# Calculated maximum atomic spin moment and substitution energy of point defects in crystals that contain lanthanum

With PBEsol in Quantum ESPRESSO 7.5, the maximum atomic spin moment and substitution energy were calculated for 9 point defects in crystals that contain lanthanum. The table collects the results.

| crystal | crystal structure | defect | max. spin moment of an atom (μB) | substitution energy (eV) |
|---|---|---|---|---|
| La2MnCoSi2 | P-4m2 | Ca-doped, cell of 24 atoms | 0.34 | 0.6 |
| LaAl2Ru2B | P4/mmm | Mn-doped, cell of 24 atoms | 0.03 | 1.0 |
| La2TiZnO6 | R-3 | Hf-doped, cell of 30 atoms | 0.31 | 1.9 |
| LaSc2RuO6 | R3 | N-doped, cell of 40 atoms | 0.83 | 3.2 |
| SrLaGaO4 | I4mm | Pb-doped, cell of 35 atoms | 0.16 | 4.9 |
| LaTa3O9 | C2/m | N-doped, cell of 26 atoms | 0.50 | 5.4 |
| SrLaAlO4 | I4mm | N-doped, cell of 35 atoms | 0.56 | 5.6 |
| LaScTa2O8 | Cm | P-doped, cell of 24 atoms | 0.34 | 6.0 |
| KLaTi2O6 | Pmm2 | P-doped, cell of 40 atoms | 0.29 | 8.0 |

As far as this table goes, maximum atomic spin moment does not follow substitution energy in any clear way. Of all entries, P-doped KLaTi2O6 has the highest substitution energy (8.0 eV) and Ca-doped La2MnCoSi2 the lowest (0.6 eV). Each defect is neutral, with its energy given for atoms exchanged with the pure elements.